**Calculated work function, energy above the bulk and density of states near the Fermi level of sheets that contain selenium**

This table contains calculated work function, energy above the bulk and density of states near the Fermi level for 9 sheets that contain selenium. Method: r2SCAN+rVV10. Code: VASP.

```
crystal               form  work function (eV)  energy above the bulk (J/m²)  DOS within 0.2 eV of the Fermi level (states/eV per atom)
ZrSnSe4           4 layers                 6.1                          0.30                                                      0.150
Ti2MoSn2Se10  single layer                 5.7                          0.32                                                      0.433
ZrMoTe2Se2    single layer                 5.0                          0.34                                                      0.498
Ti2TaSe6          2 layers                 5.2                          0.36                                                      0.411
MoSnSe2S2     single layer                 6.0                          0.37                                                      0.304
TaWSeS3           2 layers                 6.0                          0.39                                                      0.416
ReMoSe4           2 layers                 4.4                          0.40                                                      0.463
NbWSe2S2          2 layers                 5.7                          0.41                                                      0.382
TaMoSe4           2 layers                 5.7                          0.41                                                      0.519
```

The table shows a broad inverse relation between density of states near the Fermi level and work function: a higher density of states near the Fermi level usually accompanies a smaller work function. A deviation: Ti2MoSn2Se10 has density of states near the Fermi level 0.433 states/eV per atom and work function 5.7 eV, while Ti2TaSe6 has density of states near the Fermi level 0.411 states/eV per atom and work function 5.2 eV. Although the density of states near the Fermi level of Ti2MoSn2Se10 is higher, its work function is larger. TaWSeS3 and NbWSe2S2 also depart from the tendency. TaWSeS3 has the higher density of states near the Fermi level (0.416 states/eV per atom against 0.382 states/eV per atom), but its work function, 6.0 eV, is larger than that of NbWSe2S2, 5.7 eV. Within the table, the 3 crystals that contain tin show a mean density of states near the Fermi level of 0.296 states/eV per atom, compared with 0.448 states/eV per atom for those that do not. Of the crystals listed, TaMoSe4 has the highest density of states near the Fermi level (0.519 states/eV per atom) and ZrSnSe4 the lowest (0.150 states/eV per atom).